For 8 single layers, the mean nearest-neighbour distance, ionisation energy and band gap were calculated with SCAN, using VASP. The values are collected below.

```
crystal    mean nearest-neighbour distance (Å)  ionisation energy (eV)  band gap (eV)
PtTe2                                   2.6612                   4.766           0.79
GeBi2Te4                                3.0276                   5.286           1.08
GaN                                     1.8387                   5.566           2.62
BiSbTeSe2                               2.9063                   5.813           0.98
GaS                                     2.3313                   6.463           2.81
Bi2S3                                   2.7806                   6.641           1.34
PbCl2                                   2.8993                   7.621           3.38
CdCl2                                   2.6446                   8.378           4.61
```

In most cases a crystal whose band gap is larger than another's also has an ionisation energy that is higher. One case against the tendency: GeBi2Te4 has a band gap of 1.08 eV and BiSbTeSe2 one of 0.98 eV, but the ionisation energy of GeBi2Te4 (5.286 eV) is lower than that of BiSbTeSe2 (5.813 eV). The highest ionisation energy in the set belongs to CdCl2 at 8.378 eV, the lowest to PtTe2 at 4.766 eV.